### Crystals that contain nickel: volume per atom and density of states near the Fermi level

Here are the volume per atom and density of states near the Fermi level of 9 crystals that contain nickel, as obtained from SCAN calculations with VASP 6.6.1. The mean atomic mass column needs no calculation, since it is fixed by the formula.

| crystal | structure | mean atomic mass (u) | volume per atom (Å³) | DOS within 0.2 eV of the Fermi level (states/eV per atom) |
|---|---|---|---|---|
| MnCoNi6 | R-3m | 58 | 10.90 | 1.071 |
| Ni3Pt | Cu3Au type | 93 | 11.59 | 1.180 |
| Ni2SiGe | Heusler | 55 | 11.60 | 0.349 |
| NiRuSi2 | P4/mmm | 54 | 11.51 | 0.283 |
| CoNiPtSi6 | I4mm | 53 | 13.56 | 0.131 |
| V2CoNiSi2 | R3m | 46 | 13.09 | 0.727 |
| NbNi3 | Pmmn | 67 | 11.90 | 0.612 |
| NiW3 | Cu3Au type | 153 | 14.19 | 0.709 |
| ZnNi3N | Pm-3m | 51 | 10.23 | 0.561 |

For this set, knowing the mean atomic mass tells you little about the volume per atom. Of all entries, NiW3 has the largest volume per atom (14.19 Å³), while the volume per atom of ZnNi3N is smallest (10.23 Å³).